## Single layers that contain oxygen compared by ionisation energy, mean nearest-neighbour distance and band gap

Below are 12 single layers that contain oxygen with their ionisation energy, mean nearest-neighbour distance and band gap, all calculated with PBEsol using VASP 6.6.1.

<table>
<tr><th>crystal</th><th>ionisation energy (eV)</th><th>mean nearest-neighbour distance (Å)</th><th>band gap (eV)</th></tr>
<tr><td>ZrTiSeS2O3</td><td>5.0</td><td>1.98</td><td>0.45</td></tr>
<tr><td>Tl2O</td><td>4.9</td><td>2.52</td><td>0.75</td></tr>
<tr><td>Cs2O</td><td>1.9</td><td>2.82</td><td>0.87</td></tr>
<tr><td>GaClO</td><td>8.0</td><td>2.28</td><td>1.32</td></tr>
<tr><td>Sn3SO6</td><td>5.7</td><td>1.86</td><td>2.17</td></tr>
<tr><td>TiSnO3</td><td>5.4</td><td>1.99</td><td>2.19</td></tr>
<tr><td>CdPb5O6</td><td>4.6</td><td>2.25</td><td>2.30</td></tr>
<tr><td>InClO</td><td>7.7</td><td>2.27</td><td>2.74</td></tr>
<tr><td>TiO2</td><td>8.4</td><td>1.96</td><td>2.74</td></tr>
<tr><td>SnSeO4</td><td>7.9</td><td>1.75</td><td>3.34</td></tr>
<tr><td>SnSiO3</td><td>5.6</td><td>1.85</td><td>3.72</td></tr>
<tr><td>SnSO4</td><td>8.1</td><td>1.60</td><td>4.40</td></tr>
</table>

SnSO4 has the largest band gap in the table, 4.40 eV. ZrTiSeS2O3 has the smallest band gap, 0.45 eV. Crystals with a larger mean nearest-neighbour distance mostly have a smaller band gap. InClO and Sn3SO6 go against it. Although the mean nearest-neighbour distance of InClO (2.27 Å) is larger than that of Sn3SO6 (1.86 Å), its band gap (2.74 eV) is larger than the 2.17 eV of Sn3SO6. A near-equal mean nearest-neighbour distance (1.98 Å against 1.99 Å) does not give ZrTiSeS2O3 and TiSnO3 a similar band gap. It is 0.45 eV for ZrTiSeS2O3 and 2.19 eV for TiSnO3.